## The formation energy, mean nearest-neighbour distance and maximum zone-centre phonon frequency without LO shift of crystals that contain zirconium as calculated

The table below lists the formation energy, mean nearest-neighbour distance and maximum zone-centre phonon frequency without LO shift of 9 crystals that contain zirconium, as I calculated them with MACE-MPA-0 in MACE. I did not calculate the mean atomic mass. It follows directly from the formula of each crystal.

```
crystal     structure  formation energy (eV/atom)  mean nearest-neighbour distance (Å)  max. phonon at Γ, no LO shift (cm⁻¹)  mean atomic mass (u)
ZrTaSi2          R-3m                      -0.440                                 2.59                                346.59                    82
ZrTi2MoSi4         Pm                      -0.679                                 2.49                                390.59                    49
ZrCrN2           R-3m                      -1.003                                 2.15                                461.41                    43
Zr3Ti3CrN7         Cm                      -1.514                                 2.13                                537.19                    41
Zr3VCN3          Amm2                      -1.336                                 2.21                                551.07                    47
Zr3GeO8        I4/mmm                      -2.869                                 2.16                                640.20                    40
ZrGeO4          P-4m2                      -2.420                                 1.96                                669.93                    38
Zr3HfO8            P1                      -3.555                                 2.10                                673.61                    48
Sr2ZrRuO6        Pmm2                      -2.615                                 2.18                                713.42                    46
```

Of the crystals listed, Sr2ZrRuO6 has the highest maximum zone-centre phonon frequency without LO shift (713.42 cm⁻¹) and ZrTaSi2 the lowest maximum zone-centre phonon frequency without LO shift (346.59 cm⁻¹). As a rule, the maximum zone-centre phonon frequency without LO shift falls as the formation energy rises in this table, though not in every case. One deviation concerns Zr3VCN3 and Zr3Ti3CrN7: with -1.336 eV/atom against -1.514 eV/atom, Zr3VCN3 has the higher formation energy, yet its maximum zone-centre phonon frequency without LO shift, 551.07 cm⁻¹, is higher than the 537.19 cm⁻¹ of Zr3Ti3CrN7.